## Band gaps in a set of crystals of four elements

The 10 crystals of four elements in the table below are compared by their band gaps, which were computed with VASP 6.6.1 at the LDA level. All calculations were done on structures that had previously been relaxed with PBEsol. Unlike the other columns, the mean atomic mass was not calculated but taken from the formula of each crystal.

```
crystal	structure	band gap (eV)	mean atomic mass (u)
HfNbSi2C4	P3m1	0.000	46.95
Hg8Te4Se3S	C2/m	0.000	149.01
Cd2SiSnO6	Fm-3m	0.000	46.76
Cr4InAuTe8	F-43m	0.000	110.04
Zr3Cu2Pd2Si2	Amm2	0.000	74.42
MgZn3Hg2Te6	Cm	0.313	115.60
MgZnGeO3	P3m1	0.677	35.05
NaH2IO2	Cmcm	2.316	30.65
ZnSi2SnO7	C2	3.067	32.02
Li4TaNb3O12	R3	3.420	33.97
```

Crystals with a larger band gap tend to have a lower mean atomic mass, although this is a general tendency and not a strict rule. When MgZn3Hg2Te6 and HfNbSi2C4 are compared, the tendency is reversed: MgZn3Hg2Te6 has the larger band gap, 0.313 eV against 0.000 eV, yet its mean atomic mass is higher, 115.60 u against 46.95 u. Likewise, when Li4TaNb3O12 is compared with NaH2IO2, the band gap is larger for Li4TaNb3O12 (3.420 eV rather than 2.316 eV), and yet its mean atomic mass is higher (33.97 u rather than 30.65 u).

In general, LDA underestimates band gaps relative to measured values.